Calculated distance to the site's neighbours and density of states near the Fermi level of point defects in crystals that contain oxygen

The table below lists the distance to the site's neighbours and density of states near the Fermi level of 10 point defects in crystals that contain oxygen, all calculated at the PBE level with the unnamed plane-wave code.

```
crystal,crystal structure,defect,mean distance to neighbours (Å),DOS within 0.4 eV of the Fermi level (states/eV per atom)
In2CO,R3m,"P-doped, cell of 28 atoms",2.5199,0.174
Y2BiO2,I4/mmm,25% S,2.5042,0.172
TiAlO3,R-3,"Pb-doped, cell of 40 atoms",2.4280,0.260
Ba2TiRuO6,P4/mmm,"Bi-doped, cell of 40 atoms",2.2335,0.312
Ru2O3,C2/c,16.7% F,2.2281,0.608
IrWO4,I4_1md,25% Sb,2.1951,0.481
GeFe2O4,spinel,"Ag-doped, cell of 28 atoms",2.1901,0.535
VInO3,R32,4.17% F,2.1365,0.443
AlCo4SiO8,F-43m,"Ga-doped, cell of 28 atoms",2.0145,0.459
CuO,P6_3mc,"B-doped, cell of 36 atoms",1.4980,1.004
```

The density of states near the Fermi level and the distance to the site's neighbours broadly move in opposite directions: where the one is higher, the other is usually smaller. Compare Ru2O3 with 16.7% F with VInO3 with 4.17% F: the density of states near the Fermi level is higher for Ru2O3 with 16.7% F (0.608 states/eV per atom, against 0.443 states/eV per atom), whereas the distance to the site's neighbours is larger (2.2281 Å, against 2.1365 Å). Likewise, Ag-doped GeFe2O4 has a higher density of states near the Fermi level than Ga-doped AlCo4SiO8 (0.535 states/eV per atom and 0.459 states/eV per atom respectively), but the distance to the site's neighbours of Ag-doped GeFe2O4, at 2.1901 Å, is larger than that of Ga-doped AlCo4SiO8, at 2.0145 Å. The distance to the site's neighbours ranges from 1.4980 Å for B-doped CuO to 2.5199 Å for P-doped In2CO.